# Density and volume per atom across crystals of space group P-6m2, as calculated

For 20 crystals of space group P-6m2, the density and volume per atom were calculated with PBEsol in VASP 6.6.1, and the table gathers the results. No calculation is behind the mean atomic mass. The formula of each crystal determines it.

```json
[
  {"crystal": "NbRu4MoC6", "density (g/cm³)": 9.2, "mean atomic mass (u)": 55.4, "volume per atom (Å³)": 9.960},
  {"crystal": "TiTaN2", "density (g/cm³)": 10.5, "mean atomic mass (u)": 64.2, "volume per atom (Å³)": 10.129},
  {"crystal": "Ta3CN2", "density (g/cm³)": 14.8, "mean atomic mass (u)": 97.1, "volume per atom (Å³)": 10.916},
  {"crystal": "Ni3Si2", "density (g/cm³)": 6.6, "mean atomic mass (u)": 46.4, "volume per atom (Å³)": 11.701},
  {"crystal": "AlCu6Bi", "density (g/cm³)": 9.3, "mean atomic mass (u)": 77.2, "volume per atom (Å³)": 13.784},
  {"crystal": "La2MoGeN4", "density (g/cm³)": 7.5, "mean atomic mass (u)": 62.8, "volume per atom (Å³)": 13.836},
  {"crystal": "La2GaInNi8", "density (g/cm³)": 8.5, "mean atomic mass (u)": 77.7, "volume per atom (Å³)": 15.083},
  {"crystal": "InCuPd", "density (g/cm³)": 10.1, "mean atomic mass (u)": 94.9, "volume per atom (Å³)": 15.575},
  {"crystal": "Pt4GeSn", "density (g/cm³)": 16.8, "mean atomic mass (u)": 161.9, "volume per atom (Å³)": 16.040},
  {"crystal": "InCuAu", "density (g/cm³)": 12.3, "mean atomic mass (u)": 125.1, "volume per atom (Å³)": 16.853},
  {"crystal": "ZrTiAs2", "density (g/cm³)": 6.5, "mean atomic mass (u)": 72.2, "volume per atom (Å³)": 18.346},
  {"crystal": "KIn9CoNi", "density (g/cm³)": 7.1, "mean atomic mass (u)": 99.2, "volume per atom (Å³)": 23.174},
  {"crystal": "Lu2Sc2Si3", "density (g/cm³)": 5.1, "mean atomic mass (u)": 74.9, "volume per atom (Å³)": 24.450},
  {"crystal": "In2AgSn2Sb", "density (g/cm³)": 7.8, "mean atomic mass (u)": 116.1, "volume per atom (Å³)": 24.623},
  {"crystal": "Ge3Sn", "density (g/cm³)": 5.5, "mean atomic mass (u)": 84.1, "volume per atom (Å³)": 25.629},
  {"crystal": "InSb2P3", "density (g/cm³)": 4.8, "mean atomic mass (u)": 75.2, "volume per atom (Å³)": 25.926},
  {"crystal": "Sc2AlAs2P", "density (g/cm³)": 3.1, "mean atomic mass (u)": 49.6, "volume per atom (Å³)": 26.259},
  {"crystal": "Cd3BiAs2P", "density (g/cm³)": 5.8, "mean atomic mass (u)": 103.9, "volume per atom (Å³)": 29.745},
  {"crystal": "K4PCl", "density (g/cm³)": 2.0, "mean atomic mass (u)": 37.1, "volume per atom (Å³)": 30.725},
  {"crystal": "Y2CdSe4", "density (g/cm³)": 4.5, "mean atomic mass (u)": 86.6, "volume per atom (Å³)": 32.019}
]
```

As a rule, though not without exceptions, the volume per atom is smaller where the density is higher. One pair that goes against it is Pt4GeSn and NbRu4MoC6. Although Pt4GeSn has the higher density, 16.8 g/cm³ compared with 9.2 g/cm³, its volume per atom of 16.040 Å³ is larger than the 9.960 Å³ of NbRu4MoC6. Density is mean atomic mass over volume per atom. For Pt4GeSn the mass term wins: its atoms average 161.9 u against 55.4 u for NbRu4MoC6, which more than makes up for its larger volume per atom and makes it the denser of the two.